Computed values for crystals of space group R3: bulk modulus and Debye temperature

Calculated bulk modulus and Debye temperature are given for 16 crystals of space group R3. The calculations were done with SevenNet-0 in SevenNet.

```
crystal     bulk modulus (GPa)  elastic Debye temperature (K)
AlGa2InO6               184.71                         542.36
YAl2GaO6                175.91                         608.35
MgHfZnSnO6              160.57                         479.32
Lu2ScAlO6               159.64                         476.56
MgZn3Cd2O6              111.67                         335.24
Co4Se5S3                108.59                         359.73
LiHf2InO6               107.11                         370.96
ScAlBi2O6               102.38                         365.08
LiTaNbAgO6              101.53                         349.17
Pd4SeS7                  92.87                         144.04
La2RuBiO6                88.82                         217.25
LiZr2BiO6                87.09                         373.67
NiSnBi2O6                84.92                         299.03
FeSnBi2O6                82.57                         260.60
Pd4Se5S3                 78.32                         127.97
Si4GeSn3                 53.40                         207.38
```

A tendency is seen between Debye temperature and bulk modulus. Where the Debye temperature is higher, the bulk modulus is mostly higher too. Against this tendency, the bulk modulus of LiZr2BiO6 (87.09 GPa) is lower than that of MgZn3Cd2O6 (111.67 GPa), although LiZr2BiO6 has a higher Debye temperature (373.67 K against 335.24 K). The crystals that contain aluminium number 4. A mean Debye temperature of 498.09 K is found for them, against 293.70 K for the rest. Of all entries, the Debye temperature of YAl2GaO6 is highest (608.35 K). That of Pd4Se5S3 is lowest (127.97 K).